Below, 11 point defects in crystals that contain tin are listed together with their maximum shift of a host atom and defect formation energy. All values were obtained from calculations with SevenNet-0 in SevenNet 0.13.0.

```
crystal     crystal structure                                                       defect  max. shift of a host atom (Å)  defect formation energy (eV)
Si2SnC3                  P3m1                          Si-on-Sn antisite, cell of 54 atoms                          0.202                          -2.8
Ge3Sn                  P6_3mc                             F interstitial, cell of 33 atoms                          0.074                          -2.4
Cs2SnI6                 Fm-3m                            Sn interstitial, cell of 37 atoms                          0.772                          -1.1
InAg6Sn                  Pmm2            In-on-Ag antisite (site 1 of 4), cell of 32 atoms                          0.049                          -0.3
Si2GeSn3                 P3m1  Ge-on-Sn antisite (next to 3 Si and 1 Sn), cell of 24 atoms                          0.175                          -0.2
SiSn                     Imm2                   Sn vacancy (site 3 of 3), cell of 29 atoms                          2.590                           0.3
SnSiO4                   Cmmm                             O interstitial, cell of 25 atoms                          0.725                           1.6
Si3GeSn2N8                 C2            Ge-on-Si antisite (site 1 of 2), cell of 28 atoms                          0.113                           2.3
Si2GeSnO8                  Pm            Ge-on-Si antisite (site 2 of 2), cell of 48 atoms                          0.090                           2.7
SiSnC2                   P3m1                   Sn vacancy (site 2 of 3), cell of 35 atoms                          0.540                           4.9
Ba2TiSnO6                Amm2                                 Ba vacancy, cell of 29 atoms                          0.147                           8.3
```

Among the crystals listed, the Ba vacancy in Ba2TiSnO6 has the highest defect formation energy, at 8.3 eV, and the Si-on-Sn antisite in Si2SnC3 the lowest, at -2.8 eV. No clear relation between the maximum shift of a host atom and the defect formation energy is apparent in this table. The mean defect formation energy is 4.2 eV among the 3 crystals that contain oxygen and 0.1 eV among the others.

All defects are taken as neutral. Their energies are given for atoms exchanged with the pure elements.